Listed below are the product of resistivity and mean free path and bulk modulus of 15 crystals that contain lithium, each of them calculated at the PBEsol level with VASP.

```
crystal	resistivity × mean free path (×10⁻¹⁶ Ω m²)	bulk modulus (GPa)
LiAl2Rh (Heusler)	8.3	128.89
LiPd2Ge (Heusler)	7.8	142.72
CaLi (CsCl type)	11.1	17.13
LiGa2Rh (Heusler)	8.0	122.91
LiIr (WC type)	7.9	158.44
Li3Ag (Cu3Au type)	10.9	27.66
LiIn2Rh (Heusler)	9.3	105.19
LiCu (P4/mmm)	8.1	61.38
LiAgGe (P6_3/mmc)	11.5	68.85
LiIn2Ir (Heusler)	9.7	118.60
Ca3Li (Cu3Au type)	16.8	15.90
Li2GaRh (F-43m)	9.5	91.53
LiAg2Sn (Heusler)	11.9	74.97
LiGa2Pd (Heusler)	11.1	98.91
Li2InCu (Heusler)	8.6	46.29
```

In most cases, a crystal whose bulk modulus is higher than that of another has the smaller product of resistivity and mean free path of the two, though some pairs depart from this pattern. An exception can be seen in LiIn2Ir compared with LiCu, since LiIn2Ir has a higher bulk modulus (118.60 GPa as opposed to 61.38 GPa) but a larger product of resistivity and mean free path (9.7 ×10⁻¹⁶ Ω m² as opposed to 8.1 ×10⁻¹⁶ Ω m²). Within this set, LiIr has the highest bulk modulus, at 158.44 GPa, whereas Ca3Li has the lowest bulk modulus, at 15.90 GPa. A steady decline in the bulk modulus is found along LiAl2Rh 128.89 GPa, LiGa2Rh 122.91 GPa, LiIn2Rh 105.19 GPa, where one element is exchanged for the next one down its group.